Using VASP with PBE, we computed the volume per atom and formation energy for a set of 16 crystals of space group Pbam, listed in the table that follows. The mean atomic mass in the table is not a calculated result but follows directly from each formula.

```
crystal       mean atomic mass (u)  volume per atom (Å³)  formation energy (eV/atom)
La5Ni2Sn4                    117.0                  26.8                       −0.66
La5In2Ni2Ag2                 114.3                  26.0                       −0.39
La2Cr2In                      99.3                  25.2                        0.13
Nd2InCo2                     104.2                  21.7                       −0.20
Li4Sc5Cr2                     32.4                  20.5                        0.30
Ga2NiRh4Sb                    91.4                  14.8                       −0.40
Mn2Ir5GeP2                   120.6                  14.6                       −0.18
V5Ga2As                       58.6                  14.0                       −0.21
Li2Ni3Pd3                     63.7                  12.7                       −0.17
PrFeB4                        40.0                  10.4                       −0.43
PrCoB4                        40.5                  10.3                       −0.41
Li2Ni2RhC2                    36.9                   9.7                        0.18
LuVB4                         44.9                   9.7                       −0.74
YCoB4                         31.8                   9.5                       −0.59
ScCrB4                        23.4                   9.0                       −0.71
TiMnB3C                       24.5                   8.1                       −0.41
```

Among these crystals, La5Ni2Sn4 has the largest volume per atom, at 26.8 Å³, while TiMnB3C has the smallest volume per atom, at 8.1 Å³. Crystals with a larger volume per atom mostly have a higher mean atomic mass as well, though the trend is not strict. An exception to this trend shows up with La2Cr2In and Mn2Ir5GeP2. Although La2Cr2In has the larger volume per atom of the two (25.2 Å³ against 14.6 Å³), its mean atomic mass is lower, at 99.3 u against 120.6 u. Of all the crystals, 3 contain lanthanum. Their mean volume per atom is 26.0 Å³, against 12.7 Å³ for the remaining ones. Since PBE usually gives slightly larger volumes than measured, the densities it gives are slightly too low.